For 20 crystals that contain strontium, we calculate the net spin moments per atom outside the frozen 4f shells with r2SCAN, running the calculations in VASP 6.6.1, and collect the results in the table below. Before these calculations, PBE+U relaxes the crystal structures. Unlike the other columns, the mean atomic mass needs no calculation beyond the formula itself.

```
crystal      structure  net moment per atom, without frozen 4f (μB)  mean atomic mass (u)
Sr3NdV4O12          Cm                                        0.049                 40.14
Sr4NdMn5O15       C2/m                                        0.640                 40.38
SrPrCo3O7         P2_1                                        0.333                 43.11
Sr3SmV2O9     P6_3/mmc                                        0.067                 43.94
SrTbMn4O7           Cc                                        0.077                 44.48
SrNdCo4O7           C2                                        0.000                 44.58
SrDyMn4O7           C2                                        0.000                 44.76
SrErMn4O7       Cmc2_1                                        0.047                 45.12
SrErFe4O7           C2                                        0.000                 45.40
Sr3NdMn2O8        Amm2                                        0.499                 46.07
SrSm3Mn4O12         Pm                                        0.750                 47.52
Sr2HoVO6         Fm-3m                                        0.000                 48.71
SrPr2Ni2O7        Cmcm                                        0.167                 49.90
SrHoNi2O5       P4/mmm                                        0.000                 49.99
Sr2SmFeO5       Cmc2_1                                        0.556                 51.27
SrTmCrO4        P2_1/c                                        0.000                 53.22
SrTmMnO4          Pbcn                                        0.571                 53.64
SrNd3Ni2O8        Amm2                                        0.214                 54.69
SrSm2MnO5       P4/mbm                                        0.333                 58.14
SrEr2NiO5       P4/mbm                                        0.001                 62.31
```

The mean atomic masses scatter without a clear trend when we order the crystals by net spin moment per atom outside the frozen 4f shells. The mean net spin moment per atom outside the frozen 4f shells reaches 0.426 μB in the 4 crystals that contain samarium and 0.162 μB in the remaining crystals.